The table below lists the density, formation energy and mean nearest-neighbour distance of 8 crystals of two elements, all calculated with MACE-MPA-0 in MACE 0.3.16.

| crystal | density (g/cm³) | formation energy (eV/atom) | mean nearest-neighbour distance (Å) |
|---|---|---|---|
| InSn3 (I-42d) | 6.920 | 0.03 | 3.0628 |
| La7Co3 (P6_3mc) | 6.855 | −0.13 | 2.8187 |
| NbW4 (R-3m) | 16.745 | −0.05 | 2.7636 |
| Ir6Ru (C2/m) | 20.791 | −0.02 | 2.7069 |
| VIr3 (P6_3/mmc) | 18.567 | −0.49 | 2.6880 |
| FePt (Imm2) | 14.753 | −0.19 | 2.6663 |
| TiW3 (Ama2) | 15.396 | 0.06 | 2.5859 |
| SiGe (Pm) | 3.853 | 0.01 | 2.3900 |

The largest mean nearest-neighbour distance in the table was found for InSn3 (3.0628 Å), the smallest mean nearest-neighbour distance for SiGe (2.3900 Å). The values did not reveal any clear link between the mean nearest-neighbour distance and the formation energy. For VIr3 and FePt, the mean nearest-neighbour distance was almost the same (2.6880 Å and 2.6663 Å), while the formation energy was clearly different (−0.49 eV/atom and −0.19 eV/atom).